Here we give the surface energy and work function for 16 films with (110) faces. These are calculated values, obtained with PBEsol in Quantum ESPRESSO.

\begin{tabular}{lrrrr}
\hline
crystal & crystal structure & film & surface energy (J/m²) & work function (eV) \\
\hline
Ta2W2Mo3(110) & C2/m & 13.1 Å & 3.56 & 4.6 \\
Ru(110) & fcc & 8.0 Å & 3.26 & 4.4 \\
TiFe2Si(110) & Heusler & 8.0 Å & 2.96 & 4.5 \\
TaNb3(110) & Fm-3m & 4.6 Å & 2.40 & 4.5 \\
Fe2PdRu(110) & P4/mmm & 6.3 Å & 2.19 & 4.9 \\
Al2CoNi(110) & P4/mmm & 4.0 Å & 2.17 & 4.8 \\
V2ZnAl(110) & P4/mmm & 5.5 Å & 2.15 & 4.3 \\
Ti2CuAg(110) & P4mm & 8.9 Å & 1.91 & 4.4 \\
Al3CuRu(110) & I4mm & 8.8 Å & 1.43 & 4.5 \\
Al3Cu(110) & P4/mmm & 3.9 Å & 1.34 & 4.5 \\
Zr5Te4(110) & I4/m & 22.8 Å & 0.59 & 3.6 \\
TaReTe2S2(110) & Imm2 & 15.3 Å & 0.59 & 4.7 \\
LiBi(110) & P4/mmm & 4.7 Å & 0.47 & 3.5 \\
GaIn(110) & CsCl type & 10.0 Å & 0.43 & 3.9 \\
AgSe(110) & zinc blende & 8.3 Å & 0.35 & 5.7 \\
NaLiO4(110) & P2/m & 7.6 Å & 0.22 & 4.8 \\
\hline
\end{tabular}

At the two ends of the work function range stand AgSe(110), at the top with 5.7 eV, and LiBi(110), at the bottom with 3.5 eV. We see no consistent pattern linking surface energy to work function among these crystals.